For 13 point defects in crystals that contain titanium, the distance to the site's neighbours and change in volume per atom were computed with UPET 0.3.1 using PET-OMat-S. The values are collected in the table below.

```
crystal,crystal structure,defect,mean distance to neighbours (Å),change in volume (%)
Ti5SiN8,I-4,"Sb-doped, cell of 28 atoms",2.00,2.3
TiO2,P4_2/mnm,"W-doped, cell of 24 atoms",2.01,1.8
HfTiO4,I-4m2,"Nb-doped, cell of 30 atoms",2.03,1.7
La2TiBiO6,R3,"Sn-doped, cell of 40 atoms",2.06,1.2
Ti2Si3C5,P3m1,"Sc-doped, cell of 30 atoms",2.17,1.5
Ti3Mo5N8,Pmm2,12.5% H,2.21,-0.2
ZrTi2N3,I4/mmm,"Hf-doped, cell of 30 atoms",2.22,1.3
Mg4TiN4,P-43m,25% C,2.24,4.2
Ti2VPt,Heusler,"Ag-doped, cell of 32 atoms",2.75,0.7
HfTiSi4,F222,"Nb-doped, cell of 36 atoms",2.77,0.2
Ti2ZnCuSi4,P-4m2,25% Ta,2.79,1.1
TiAl,P-3m1,"V-doped, cell of 36 atoms",2.85,-0.6
Ti,hcp,5.56% Ga,2.86,-1.1
```

No crystal in the table exceeds Mg4TiN4 with 25% C in change in volume per atom (4.2 %), and none falls below Ti with 5.56% Ga (-1.1 %). Where the change in volume per atom is larger, the distance to the site's neighbours is usually smaller. The tendency is not without exceptions. Thus Mg4TiN4 with 25% C has a larger change in volume per atom than Sn-doped La2TiBiO6 (4.2 % against 1.2 %), yet its distance to the site's neighbours is larger: 2.24 Å compared with 2.06 Å.